**Table of formation energy, density of states near the Fermi level and mean nearest-neighbour distance for crystals that contain silicon**

The table below lists the formation energy, density of states near the Fermi level and mean nearest-neighbour distance of 10 crystals that contain silicon, which we calculate with PBE in VASP 6.6.1.

```
crystal             formation energy (eV/atom)  DOS within 0.2 eV of the Fermi level (states/eV per atom)  mean nearest-neighbour distance (Å)
WSiO4 (F-43m)                            −1.82                                                        0.9                                1.674
Hf2CoNi2Si4 (Imm2)                       −0.31                                                        0.7                                2.404
ZrTiNb2Si4 (Pmm2)                        −0.42                                                        0.6                                2.634
InSi (I-4m2)                              0.43                                                        0.5                                2.794
TiCoPt2Si4 (Pm)                          −0.55                                                        0.4                                2.404
NiPdSi2 (Pmc2_1)                         −0.51                                                        0.3                                2.350
CoPtSiGe (Pmc2_1)                        −0.48                                                        0.3                                2.329
Ni3Pd2PtSi3 (Pm)                         −0.58                                                        0.2                                2.355
ScCuSi (P-62m)                           −0.67                                                        0.2                                2.575
SiPb (zinc blende)                        0.45                                                        0.1                                2.722
```

InSi shows the largest mean nearest-neighbour distance in the table, at 2.794 Å, while WSiO4 has the smallest, at 1.674 Å. As a rule, where the mean nearest-neighbour distance is larger, the formation energy is higher too. One departure is seen for ScCuSi, whose mean nearest-neighbour distance of 2.575 Å is larger than the 2.329 Å of CoPtSiGe, while its formation energy of −0.67 eV/atom is lower than the −0.48 eV/atom of CoPtSiGe.